For 10 aluminium vacancies, we calculated the outward shift of the neighbours and maximum atomic spin moment using PBE as implemented in the unnamed plane-wave code, and the results are collected here.

```
crystal    crystal structure                                                      defect  mean outward shift of neighbours (Å)  max. spin moment of an atom (μB)
Al2GaP3                   Cm                  Al vacancy (site 4 of 4), cell of 23 atoms                                  0.30                             0.234
AlInO3                   R3m                                Al vacancy, cell of 34 atoms                                  0.29                             0.484
YAlO3                    R32                                Al vacancy, cell of 39 atoms                                  0.29                             0.336
LuAl2GaO6                 R3                  Al vacancy (site 2 of 2), cell of 39 atoms                                  0.26                             0.362
Sc2AlGaO6                 R3                                Al vacancy, cell of 39 atoms                                  0.25                             0.349
Al2GaInO6                 R3                  Al vacancy (site 2 of 2), cell of 39 atoms                                  0.21                             0.376
MgAlInO4                 R3m                                Al vacancy, cell of 27 atoms                                  0.21                             0.506
TaNbAl2O8               Pnc2                  Al vacancy (site 2 of 2), cell of 47 atoms                                  0.18                             0.323
Al6CoIr5                Cmmm  Al vacancy (next to 6 Al, 1 Co and 7 Ir), cell of 35 atoms                                 −0.02                             0.000
VAl3                  I4/mmm                  Al vacancy (site 2 of 2), cell of 35 atoms                                 −0.06                             0.273
```

Here the maximum atomic spin moment and the outward shift of the neighbours appear largely unrelated. At the two ends of the maximum atomic spin moment range sit the Al vacancy in MgAlInO4, with 0.506 μB, and the Al vacancy in Al6CoIr5, with 0.000 μB.